Computed distance to the site's neighbours and change in volume per atom across point defects in crystals that contain indium

Set: 15 point defects in crystals that contain indium. Quantities: distance to the site's neighbours and change in volume per atom. Source: MACE-MPA-0 calculations in MACE 0.3.16.

| crystal | crystal structure | defect | mean distance to neighbours (Å) | change in volume (%) |
|---|---|---|---|---|
| Al2InN3 | Cm | 25% Si | 1.8132 | −3.3 |
| InAlN2 | P3m1 | 11.1% Zn | 2.0425 | −2.1 |
| Al3GaIn2N6 | P3m1 | P-doped, cell of 36 atoms | 2.2880 | 3.9 |
| Ga2In6As7P | Pm | Si-doped, cell of 32 atoms | 2.4430 | −0.5 |
| ScGa2InN4 | Pm | S-doped, cell of 32 atoms | 2.4620 | 3.3 |
| AlInAsP | R3m | Ge-doped, +3% biaxial strain in the (0001) plane, cell of 28 atoms | 2.5927 | 0.7 |
| AlIn5As4P2 | Pmm2 | Sn-doped, cell of 24 atoms | 2.6606 | 0.1 |
| Ga3In4AsP6 | Cm | Se-doped, cell of 28 atoms | 2.7015 | 1.0 |
| GaInAs2 | R3m | Pb-doped, cell of 28 atoms | 2.7492 | 1.1 |
| In3As2P | I-4m2 | 16.7% Pb, −1.5% biaxial strain in the (001) plane | 2.7695 | 2.7 |
| In4AsP3 | I-42m | Te-doped, cell of 32 atoms | 2.8713 | 1.7 |
| GaIn2Te2Se | P3m1 | Ge-doped, cell of 24 atoms | 2.9750 | 0.5 |
| Li4La2InTl | R-3m | Zn-doped, cell of 32 atoms | 3.0450 | 0.0 |
| Al2GaInSb4 | P222 | 25% Cd | 3.0515 | −0.4 |
| SrInSn | P6_3/mmc | 8.33% Hg | 3.1314 | −0.2 |

Top of the range in distance to the site's neighbours: SrInSn with 8.33% Hg, 3.1314 Å. Bottom: Al2InN3 with 25% Si, 1.8132 Å. No clear trend links the distance to the site's neighbours to the change in volume per atom here. Among the 4 crystals that contain nitrogen, the mean distance to the site's neighbours is 2.1514 Å. Among the others it is 2.8173 Å.